For 6 point defects in crystals that contain boron, the maximum gap near the Fermi level, distance to the site's neighbours and maximum atomic spin moment were calculated with PBE using VASP 6.6.1. The results are tabulated below.

```
crystal,crystal structure,defect,max. gap near the Fermi level (eV),mean distance to neighbours (Å),max. spin moment of an atom (μB)
BSb,–,"Ge-doped, sheet, cell of 32 atoms",0.478,2.68,0.097
CaPtB2O6,R-3,"Sb-doped, cell of 40 atoms",1.975,2.03,0.159
YFe3B4O12,R32,"Co-doped, cell of 40 atoms",0.356,1.94,4.068
ZrCdB2O6,R-3,"Zn-doped, cell of 40 atoms",3.536,1.92,0.117
NaMgBO3,C2/c,"Ge-doped, cell of 36 atoms",2.041,1.77,0.309
BN,–,"11.1% C, sheet",3.331,1.51,0.287
```

Across the table, the distance to the site's neighbours ranged from 1.51 Å for BN with 11.1% C to 2.68 Å for Ge-doped BSb. In general, the maximum gap near the Fermi level was smaller where the distance to the site's neighbours was larger. Ge-doped BSb (distance to the site's neighbours 2.68 Å, maximum gap near the Fermi level 0.478 eV) and Co-doped YFe3B4O12 (distance to the site's neighbours 1.94 Å, maximum gap near the Fermi level 0.356 eV) did not fit: the crystal with the larger distance to the site's neighbours had the larger maximum gap near the Fermi level. For Co-doped YFe3B4O12 the distance to the site's neighbours was 1.94 Å and the maximum gap near the Fermi level 0.356 eV. For Zn-doped ZrCdB2O6 the distance to the site's neighbours was close, at 1.92 Å, but the maximum gap near the Fermi level was 3.536 eV.